# Formation energy, density and mean nearest-neighbour distance of crystals that contain hydrogen

For 15 crystals that contain hydrogen the table gives formation energy, density and mean nearest-neighbour distance. The numbers were calculated with rVV10, run in the unnamed code. The mean atomic mass is not a calculated result. It follows directly from the formula. These results do not settle whether every crystal here can be made. Some of them are only known on paper.

```
crystal       structure  formation energy (eV/atom)  density (g/cm³)  mean nearest-neighbour distance (Å)  mean atomic mass (u)
H5C9SClO            P-1                     -0.1968            1.754                                1.276                    12
H2Se6C7             P-1                      0.4611            3.580                                1.509                    37
H16Se2C11           P-1                     -0.0815            1.889                                1.196                    11
As2TeH4C         P2_1/c                      0.5031            3.218                                1.623                    37
FePtH4O4           P2/m                     -0.6963            5.837                                1.225                    32
FeNiH4O4           P2/m                     -0.9639            3.696                                1.206                    18
H2C8SNF3            P-1                     -0.3869            1.907                                1.312                    13
H5SeC9ClO           P-1                     -0.1568            2.109                                1.285                    14
H2SeC6S2Br2         P-1                      0.1201            2.941                                1.475                    29
TeH4C9N2           C2/m                      0.0971            2.526                                1.282                    17
Sb2H2C9S2Cl2        P-1                      0.1590            2.780                                1.493                    29
H7C14N2F            P-1                     -0.0840            1.453                                1.192                     9
H6C13S4             P-1                      0.0370            1.670                                1.293                    13
Te6H2C7             P-1                      0.6211            4.504                                1.593                    57
Au5HI4           I4/mmm                     -0.0426            7.780                                2.340                   149
```

As the mean nearest-neighbour distance goes up, the formation energy mostly goes up with it. Take H2C8SNF3 and H16Se2C11: the mean nearest-neighbour distance is larger for H2C8SNF3 (1.312 Å against 1.196 Å), but the formation energy is lower (-0.3869 eV/atom against -0.0815 eV/atom). Au5HI4 and Sb2H2C9S2Cl2 break the trend too: Au5HI4 has the larger mean nearest-neighbour distance, 2.340 Å against 1.493 Å, yet its formation energy is lower, -0.0426 eV/atom against 0.1590 eV/atom. Compare H16Se2C11 and FeNiH4O4: the mean nearest-neighbour distance is almost equal (1.196 Å against 1.206 Å), the formation energy is not (-0.0815 eV/atom against -0.9639 eV/atom). The highest formation energy belongs to Te6H2C7, at 0.6211 eV/atom, and the lowest formation energy to FeNiH4O4, at -0.9639 eV/atom.